Using PET-MAD-S 1.6 in UPET 0.3.1, we calculated the volume per atom and density of 16 crystals of space group Fmm2, and the results are listed below. Mean atomic mass needs no calculation of the crystal. It is fixed by the formula.

```
crystal	mean atomic mass (u)	volume per atom (Å³)	density (g/cm³)
Si3GeO8	24	18.294	2.15
Sc3AlGa4P8	43	22.448	3.18
Cd3BrCl3F2	62	27.890	3.71
Rb2InAgBr3Cl3	74	30.614	4.01
Al2Ga2As3P	56	22.237	4.19
MgZnCd2Se2S2	67	24.761	4.50
Si3Pb	73	26.006	4.65
CdCu2SnSe2S2	73	22.840	5.27
Ba3Ti2O7	52	14.376	5.96
Ag2HgSnTe4	131	34.096	6.36
ZnGa	68	17.324	6.47
Cu2HgSnTe4	120	30.413	6.53
W5Si7Ge3	89	13.845	10.66
ZrHfTa2Si2	115	17.306	11.00
PtRu7	113	13.716	13.66
TaWMo	154	16.474	15.48
```

For density, the extremes are TaWMo (15.48 g/cm³), with the highest value, and Si3GeO8 (2.15 g/cm³), with the lowest value. A higher mean atomic mass mostly comes with a higher density in this table, though not in every case. Exceptions exist. Take Rb2InAgBr3Cl3: its mean atomic mass, 74 u, is higher than that of Ba3Ti2O7, 52 u. Yet its density, 4.01 g/cm³, is lower than that of Ba3Ti2O7, 5.96 g/cm³. Why is Rb2InAgBr3Cl3 less dense than Ba3Ti2O7 when its atoms are heavier? Its volume per atom is 30.614 Å³, while that of Ba3Ti2O7 is 14.376 Å³. With density equal to mean atomic mass over volume per atom, the larger volume outweighs the extra mass.